### Table of ionisation energy, electron affinity and minimum direct gap for films with (100) faces

The following table gives calculated values for 7 films with (100) faces: the ionisation energy, electron affinity and minimum direct gap, obtained with HSE06 in the unnamed code. All crystal structures had first been relaxed with PBEsol, and the calculations start from these.

| crystal | crystal structure | film | ionisation energy (eV) | electron affinity (eV) | minimum direct gap (eV) |
|---|---|---|---|---|---|
| LiGeBO4(100) | I-4 | 9.0 Å | 8.4 | 3.21 | 5.270 |
| Y2O3(100) | C2/m | 18.2 Å | 6.1 | 1.28 | 4.846 |
| Cs3Rb3IBr2Cl3(100) | Cmm2 | 8.7 Å | 5.7 | 1.05 | 4.668 |
| AlIn2Sb2As(100) | Imm2 | 8.8 Å | 5.1 | 3.69 | 1.522 |
| AlGaInSb3(100) | Imm2 | 6.7 Å | 5.0 | 4.53 | 1.018 |
| Sr2ZnAsP(100) | Cmc2_1 | 8.4 Å | 3.4 | 2.23 | 1.186 |
| Sr2Ca2Bi2O(100) | Imm2 | 4.8 Å | 2.8 | 1.83 | 0.973 |

The minimum direct gap ranges from 0.973 eV for Sr2Ca2Bi2O(100) to 5.270 eV for LiGeBO4(100). The ionisation energy mostly follows the minimum direct gap: crystals with a larger minimum direct gap generally show a higher ionisation energy. Not every pair follows the tendency. Sr2ZnAsP(100) has the larger minimum direct gap (1.186 eV, compared with 1.018 eV for AlGaInSb3(100)), yet its ionisation energy is lower (3.4 eV, compared with 5.0 eV).